For this exercise we took 8 point defects in crystals that contain zinc and calculated their defect formation energy and outward shift of the neighbours with SevenNet-0, using SevenNet. The results are in the table.

\begin{tabular}{lrrrr}
\hline
crystal & crystal structure & defect & defect formation energy (eV) & mean outward shift of neighbours (Å) \\
\hline
Mg2ZnCdTe4 & Cm & Cd-on-Zn antisite, cell of 32 atoms & 0.009 & 0.15 \\
ZnTe & wurtzite & Zn vacancy, +1\% biaxial strain in the (0001) plane, cell of 35 atoms & 1.609 & -0.18 \\
MgZnSiO4 & Imma & O vacancy (next to 1 Mg, 1 Si and 2 Zn), cell of 27 atoms & 5.472 & -0.17 \\
MgZn2O3 & Cmc2\_1 & O vacancy (site 3 of 3), cell of 23 atoms & 5.048 & -0.14 \\
MgZn3F8 & Immm & F vacancy (site 2 of 3), cell of 35 atoms & 4.203 & 0.16 \\
MgZnO2 & R-3m & Mg-on-Zn antisite, cell of 32 atoms & -2.799 & -0.03 \\
ZnO & P4\_2/mnm & Zn vacancy, +3\% biaxial strain in the (001) plane, cell of 31 atoms & 2.221 & 0.30 \\
LiZn2Ru & Heusler & Ru-on-Li antisite, cell of 32 atoms & 0.714 & -0.01 \\
\hline
\end{tabular}

In this set of crystals, the outward shift of the neighbours told us little about the defect formation energy. We saw no clear pattern between them. The largest outward shift of the neighbours in the table belonged to the Zn vacancy in ZnO, with 0.30 Å, and the smallest to the Zn vacancy in ZnTe, with -0.18 Å.

The defect energies were for neutral defects, with atoms exchanged with the pure elements.